Calculation of shear modulus, elastic constant C13, volume per atom and elastic constant C33 for crystals of two elements

For 10 crystals of two elements, the shear modulus, elastic constant C13, volume per atom and elastic constant C33 were calculated with SevenNet-0+D3(BJ) using SevenNet, and the values are given below.

```
crystal,shear modulus (GPa),C13 (GPa),volume per atom (Å³),C33 (GPa)
GaN (wurtzite),87.25,105.6,11.5,333
ZnO (wurtzite),36.74,105.6,12.2,215
Sn3N4 (P6_3/m),27.98,69.2,17.0,214
InN (wurtzite),47.08,76.7,15.7,190
CdS (wurtzite),13.19,45.4,25.3,87
Bi2Se3 (R3m),14.16,31.9,28.4,60
InS (R3m),16.10,14.8,26.0,46
CdI2 (R-3m),7.27,9.6,35.6,23
CdBr2 (R-3m),8.28,9.7,29.2,21
CdCl2 (CdI2 type),8.45,7.4,25.7,19
```

The smallest volume per atom was calculated for GaN and the largest for CdI2, with values of 11.5 Å³ and 35.6 Å³ respectively. A tendency is seen for the volume per atom to fall as the shear modulus rises: a higher shear modulus mostly goes with a smaller volume per atom.

One exception is given by Bi2Se3, whose shear modulus (14.16 GPa) is higher than that of CdCl2 (8.45 GPa) while its volume per atom (28.4 Å³) is larger than that of CdCl2 (25.7 Å³). A further exception is found for InS and CdS: the shear modulus of InS is higher (16.10 GPa against 13.19 GPa), yet its volume per atom is larger (26.0 Å³ against 25.3 Å³). The 3 crystals that contain nitrogen have a mean volume per atom of 14.7 Å³. For the others, the mean is 26.1 Å³.